### Computed density of states near the Fermi level and formation energy, crystals of space group I-4

We calculate the density of states near the Fermi level and formation energy of 10 crystals of space group I-4 with PBE, using CP2K, and collect the results in the table below. The column for mean atomic mass comes from the formula alone.

| crystal | DOS within 0.2 eV of the Fermi level (states/eV per atom) | mean atomic mass (u) | formation energy (eV/atom) |
|---|---|---|---|
| InGe2BiP4 | 0.40 | 74 | 0.15 |
| AgGe2BiP4 | 0.16 | 73 | 0.11 |
| SiGe2PbN4 | 0.03 | 55 | 0.08 |
| ZnSi2GeP4 | 0.23 | 40 | -0.10 |
| MgSi2GeP4 | 0.19 | 35 | -0.17 |
| ZrSiGe2N4 | 0.15 | 40 | -0.29 |
| TiSiGe2N4 | 0.12 | 35 | -0.31 |
| BaCuSnTe4 | 0.60 | 119 | -0.49 |
| BaNiSnTe4 | 0.42 | 118 | -0.49 |
| BaSrRuPbO6 | 0.23 | 63 | -1.73 |

Most crystals that have a higher density of states near the Fermi level also show a higher mean atomic mass. The tendency does not hold for MgSi2GeP4 and SiGe2PbN4. With 0.19 states/eV per atom against 0.03 states/eV per atom, MgSi2GeP4 has the higher density of states near the Fermi level, yet its mean atomic mass (35 u) is lower than that of SiGe2PbN4 (55 u). On average, the density of states near the Fermi level comes to 0.18 states/eV per atom for the 7 crystals that contain germanium and to 0.42 states/eV per atom for the rest.